**Density of states near the Fermi level and formation energy across crystals that contain lithium**

This table gives calculated density of states near the Fermi level and formation energy for 8 crystals that contain lithium. The calculations used PBEsol and were run in GPAW 26.7.0.

| crystal | structure | DOS within 0.2 eV of the Fermi level (states/eV per atom) | formation energy (eV/atom) |
|---|---|---|---|
| Li4GaH4 | I4/m | 0.1 | -0.230 |
| LiAg2H6 | P321 | 0.1 | 0.211 |
| Li3GaIn | R3m | 0.2 | -0.325 |
| Li2Pd | P6/mmm | 0.2 | -0.322 |
| LiGa3Hg3Bi | P4mm | 0.4 | -0.069 |
| Li3MgTl4 | P-4m2 | 0.4 | -0.137 |
| LiTiPt2 | Heusler | 0.7 | -0.772 |
| LiCo4Bi2P | P4/mmm | 1.1 | -0.085 |

Of all entries, LiAg2H6 has the highest formation energy (0.211 eV/atom) and LiTiPt2 the lowest formation energy (-0.772 eV/atom). The density of states near the Fermi level and the formation energy show no clear relation in this table.